# Elastic constant C33, elastic constant C12 and elastic constant C11 of crystals that contain indium

Listed below are 13 crystals that contain indium together with their elastic constant C33, elastic constant C12 and elastic constant C11. The values come from PBE+D3 calculations performed in CP2K. The mean atomic mass given in the table is derived from the composition alone.

```
crystal     structure  mean atomic mass (u)  C33 (GPa)  C12 (GPa)  C11 (GPa)
In2BP3          I-4m2                  55.6        154       32.8        135
AlInP2            R3m                  50.9        142       46.5        130
GaInS3            R3c                  56.1        112       79.1        126
AlInAsP          P3m1                  61.9        140       44.6        112
Ga3In2As4P        R3m                  76.9        121       38.1        111
GaInS2         P6_3mc                  62.2         60       26.0         88
AlInCu2Te4        I-4                  97.4         71       44.7         73
In2SeS          P-6m2                  85.2         42       22.9         67
In2SeS          P-3m1                  85.2         44       22.7         67
AlInBi2           R3m                 139.9         71       27.1         66
In2TeSe           R3m                 109.1         29       17.3         56
LiIn2AgTe4        I-4                 106.9         47       29.4         45
InSe         P6_3/mmc                  96.9         96       50.5         35
```

The elastic constants C11 and elastic constants C33 broadly follow each other: where the elastic constant C11 is higher, the elastic constant C33 is mostly higher too. The trend does not hold for In2SeS (P-6m2) and InSe. Although the elastic constant C11 of In2SeS (P-6m2) is higher (67 GPa compared with 35 GPa), its elastic constant C33 of 42 GPa is lower than the 96 GPa of InSe. For the 4 entries that contain phosphorus, the elastic constant C33 averages 139 GPa. The corresponding mean for the other entries is 64 GPa. Of all entries, In2BP3 shows the highest elastic constant C33 (154 GPa). At the other end stands In2TeSe, with 29 GPa.